Computed values for crystals that contain selenium: minimum optical phonon frequency, maximum zone-centre phonon frequency without LO shift and formation energy

Using SIESTA with PBE+D3(BJ), the minimum optical phonon frequency, maximum zone-centre phonon frequency without LO shift and formation energy were calculated for 9 crystals that contain selenium, and the results are gathered in the table.

| crystal | structure | min. optical phonon at Γ (cm⁻¹) | max. phonon at Γ, no LO shift (cm⁻¹) | formation energy (eV/atom) |
|---|---|---|---|---|
| MgZn3Se4 | Pmm2 | 57.0 | 320.2 | -0.724 |
| GaSe | P-6m2 | 21.4 | 306.8 | -0.591 |
| Cd4SeS3 | P3m1 | 24.2 | 306.2 | -0.691 |
| MgCu2Se2 | P-4m2 | 37.5 | 305.9 | -0.349 |
| Cd2HgSeS2 | P3m1 | 16.3 | 287.2 | -0.543 |
| InSe | R3m | 36.8 | 228.0 | -0.507 |
| InSe | P6_3/mmc | 17.8 | 227.1 | -0.504 |
| BiSbSe3 | R3m | 52.5 | 199.3 | -0.362 |
| Sb2Te2Se | R-3m | 54.3 | 186.9 | -0.208 |

Of all entries, Sb2Te2Se shows the highest formation energy, -0.208 eV/atom, and MgZn3Se4 the lowest, -0.724 eV/atom. There is a general trend for the maximum zone-centre phonon frequency without LO shift to be lower where the formation energy is higher. Still, there are departures from the trend, such as MgCu2Se2 and InSe (R3m). Here MgCu2Se2 has the higher formation energy, at -0.349 eV/atom against -0.507 eV/atom, while its maximum zone-centre phonon frequency without LO shift is higher, at 305.9 cm⁻¹ against 228.0 cm⁻¹.